**Crystals of the NiAs type compared by lattice parameter c and formation energy**

Calculations with PET-OMat-S, run in UPET, provide the lattice parameter c and formation energy of the 20 crystals of the NiAs type in the table below.

```
crystal  c (Å)  formation energy (eV/atom)
SmTe      7.71                     −1.3927
GdN       6.08                     −1.3191
LuTe      7.85                     −1.1454
TiAs      6.17                     −0.9045
HfTe      8.07                     −0.5563
CrP       6.02                     −0.5102
HfGe      6.71                     −0.4939
RhGe      5.58                     −0.4754
PtSb      5.59                     −0.4159
PdGe      5.62                     −0.3747
MoAs      6.83                     −0.1503
RuGe      6.28                     −0.1074
AgTe      5.88                     −0.0195
FeGe      6.79                     −0.0044
GaSn      6.08                      0.0491
GaSb      7.19                      0.0670
CuRh      8.58                      0.0766
BiSb      7.80                      0.1078
CuBi      5.14                      0.1277
NbCu      4.68                      0.5831
```

The lattice parameter c ranges from 4.68 Å for NbCu to 8.58 Å for CuRh. The data give no clear link between the lattice parameter c and the formation energy.